# Table of densities for crystals of two elements

In this exercise we work with 15 crystals of two elements, whose densities were computed at the PBE level in VASP 6.6.1. Only the mean atomic mass was obtained without calculation, simply from the formula.

```
crystal,structure,density (g/cm³),mean atomic mass (u)
SnTe3,P6_3/mmc,7.2,125.4
Fe2Ru,antifluorite,8.5,70.9
KAl2,rutile,1.2,31.0
CdS4,P4/mmm,3.4,48.1
MnCu5,P4/mmm,8.4,62.1
OsH,WC type,17.7,95.6
SiB2,R3m,2.6,16.6
Sr4Er,P-43m,3.0,103.5
PdGe3,P-62m,7.2,81.1
RuAs3,ReO3 type,4.8,81.5
BiP,P4/mmm,7.4,120.0
AgAu,Fd-3m,14.1,152.4
Ti4C,I4/mmm,4.7,40.7
Ni4Si7,P-43m,4.6,39.2
CrW3,Cu3Au type,16.2,150.9
```

If the rows are compared pairwise, the one with the higher mean atomic mass usually also has the higher density. Sr4Er runs against this trend. Its mean atomic mass is higher than that of MnCu5 (103.5 u against 62.1 u), yet its density is lower (3.0 g/cm³ against 8.4 g/cm³). Density is the mean atomic mass divided by the volume per atom. For Sr4Er the volume per atom is 56.72 Å³, against 12.33 Å³ for MnCu5, which is enough to make Sr4Er the less dense crystal even though its atoms are heavier. Likewise, compare SnTe3 with Fe2Ru. The mean atomic mass of SnTe3 is higher (125.4 u versus 70.9 u), and still its density of 7.2 g/cm³ is lower than that of Fe2Ru, which is 8.5 g/cm³. The larger volume per atom of SnTe3 explains the result: 28.86 Å³, compared with 13.83 Å³ for Fe2Ru. Density being mean atomic mass over volume per atom, SnTe3 ends up less dense although its atoms are heavier.